Films with (110) faces: ionisation energy and minimum direct gap

The table lists the ionisation energy and minimum direct gap of 6 films with (110) faces. All values were calculated with PBE+D3(BJ) in PySCF 2.15.1. The crystal structures were relaxed beforehand with PBEsol.

```
crystal       crystal structure                    film  ionisation energy (eV)  minimum direct gap (eV)
CsBr(110)             CsCl type                   6.0 Å                   5.223                     4.03
In2AsN(110)                   –   9 Å, N at the surface                   4.832                     0.16
InAs(110)                     –  9 Å, As at the surface                   4.887                     0.89
In2SbAs(110)                  –  9 Å, Sb at the surface                   4.393                     0.65
CaTe(110)             rock salt                   6.7 Å                   3.924                     0.84
In2AsP(110)                   –   9 Å, P at the surface                   5.202                     0.94
```

A higher ionisation energy usually means a larger minimum direct gap in this table. The link is a tendency, not an exact one. An exception appears with In2AsN(110) and CaTe(110). Of the two, In2AsN(110) has the higher ionisation energy: 4.832 eV versus 3.924 eV. Its minimum direct gap, however, is smaller: 0.16 eV versus 0.84 eV.